# Calculated volume per atom and density of crystals that contain oxygen

The table lists the volume per atom and density of 14 crystals that contain oxygen, as calculated with PBEsol+D4 in VASP 6.6.1. The mean atomic mass is included for reference and follows from the formula rather than from the calculations.

```
crystal         structure  volume per atom (Å³)  mean atomic mass (u)  density (g/cm³)
TiO2             P4_2/mnm                  10.2                    27              4.3
HfO2               rutile                  12.2                    70              9.5
BPO4                  I-4                  10.4                    18              2.8
Si3O               P6_322                  13.2                    25              3.2
CuO                  C2/c                  10.5                    40              6.3
SiO             CsCl type                  10.5                    22              3.5
SnO2                 Pa-3                  11.1                    50              7.5
BaTiO3               Amm2                  12.7                    47              6.1
MnO2                P-3m1                  10.3                    29              4.7
KTaO3    cubic perovskite                  12.6                    54              7.1
BaTiO3   cubic perovskite                  12.5                    47              6.2
SiO2                 Imma                  17.9                    20              1.9
CoO           zinc blende                  10.2                    37              6.1
CoO                  R-3m                   8.9                    37              7.0
```

For HfO2 a density of 9.5 g/cm³ was obtained, the highest in the set, and for SiO2 one of 1.9 g/cm³, the lowest. A tendency is seen for the density to rise with the mean atomic mass: a higher mean atomic mass mostly goes with a higher density.

Against the trend, a higher mean atomic mass is found for BaTiO3 (Amm2) than for CoO (R-3m) (47 u and 37 u), whereas the density of BaTiO3 (Amm2) is lower: 6.1 g/cm³, compared with 7.0 g/cm³. BaTiO3 (Amm2) is the less dense of the two, although its atoms are heavier. This is explained by the room they take up: the volume per atom is 12.7 Å³ for BaTiO3 (Amm2), against 8.9 Å³ for CoO (R-3m). Since density is the mean atomic mass divided by the volume per atom, the larger volume outweighs the higher mass. Among the crystals, 3 contain silicon. Their mean density is 2.9 g/cm³, against 6.1 g/cm³ for the remainder.